Calculations with LDA, run in Quantum ESPRESSO, supplied the maximum gap near the Fermi level, distance to the site's neighbours and change in volume per atom of the 7 point defects in crystals that contain nitrogen collected in the table below.

```
crystal,crystal structure,defect,max. gap near the Fermi level (eV),mean distance to neighbours (Å),change in volume (%)
Si3N4,P31c,"C-doped, cell of 28 atoms",2.98,1.802,1.1
AlB5N6,Cm,"P-doped, cell of 48 atoms",3.90,1.832,3.4
GaAl3N4,P3m1,"O-doped, cell of 32 atoms",3.00,1.944,1.0
Al5Ga3N8,Cm,"Ge-doped, cell of 32 atoms",3.07,1.952,1.2
Sc2Al2InN5,R3m,"Co-doped, cell of 40 atoms",0.95,2.065,-0.7
Sc2InN3,P-3m1,16.7% O,0.58,2.354,0.9
Sc3InN4,Cmmm,"Hg-doped, cell of 32 atoms",0.38,2.366,0.7
```

The maximum gap near the Fermi level spans a range from 0.38 eV for Hg-doped Sc3InN4 up to 3.90 eV for P-doped AlB5N6. As a rule, crystals with a larger change in volume per atom here also have a larger maximum gap near the Fermi level, though the pattern is not without exceptions. The comparison between C-doped Si3N4 and O-doped GaAl3N4 breaks the pattern. The change in volume per atom is 1.1 % for C-doped Si3N4 and 1.0 % for O-doped GaAl3N4, but the maximum gap near the Fermi level of C-doped Si3N4, 2.98 eV, is smaller than the 3.00 eV found for O-doped GaAl3N4. Averaged over the 3 crystals that contain indium, the maximum gap near the Fermi level comes to 0.64 eV. The remaining crystals average 3.24 eV.